## Calculated defect formation energy, maximum shift of a host atom, density of states near the Fermi level and outward shift of the neighbours of point defects in crystals that contain tungsten

The table lists the defect formation energy, maximum shift of a host atom, density of states near the Fermi level and outward shift of the neighbours of 11 point defects in crystals that contain tungsten. All values were calculated with r2SCAN in the unnamed code.

| crystal | crystal structure | defect | defect formation energy (eV) | max. shift of a host atom (Å) | DOS within 0.4 eV of the Fermi level (states/eV per atom) | mean outward shift of neighbours (Å) |
|---|---|---|---|---|---|---|
| WSiGe2O8 | Cmm2 | O vacancy (site 2 of 4), cell of 23 atoms | 4.7 | 0.2 | 0.12 | -0.1 |
| Nb2Co9W | R3m | Nb vacancy (site 2 of 2), cell of 35 atoms | 2.2 | 0.1 | 0.69 | -0.1 |
| Ta4Ru3W | I4/mmm | Ru vacancy (14-fold site), cell of 31 atoms | 2.0 | 0.1 | 0.69 | 0.0 |
| TaW2N3 | P-6m2 | N vacancy (next to 3 Ta and 3 W), cell of 23 atoms | 1.6 | 0.1 | 0.36 | 0.0 |
| NbWCN | Pmm2 | C-on-N antisite, cell of 32 atoms | 1.3 | 0.0 | 0.14 | 0.0 |
| WP2 | C2/m | P vacancy (8-fold site), cell of 35 atoms | 2.1 | 0.1 | 0.36 | 0.0 |
| WMoSi3Ge | Amm2 | W-on-Ge antisite, cell of 36 atoms | 3.2 | 0.0 | 0.23 | 0.0 |
| Ta2W3Si5Ge5 | Cm | Si vacancy (next to 1 Ge, 4 Si, 4 Ta and 1 W), cell of 44 atoms | 2.9 | 0.1 | 0.28 | 0.0 |
| TaWC | P3m1 | Ta vacancy, cell of 26 atoms | 4.3 | 0.1 | 0.41 | 0.0 |
| HfTi5W2C8 | C2/m | Ti vacancy (site 3 of 3), cell of 31 atoms | 8.2 | 0.1 | 0.29 | 0.1 |
| NbWSi2C4 | P3m1 | W vacancy, cell of 31 atoms | 2.0 | 0.1 | 0.26 | 0.1 |

No systematic trend links the density of states near the Fermi level to the maximum shift of a host atom in this set. The 4 crystals that contain silicon have a mean density of states near the Fermi level of 0.22 states/eV per atom. The remaining crystals average 0.42 states/eV per atom. Each defect is taken as neutral. Its energy is defined for atoms exchanged with the pure elements.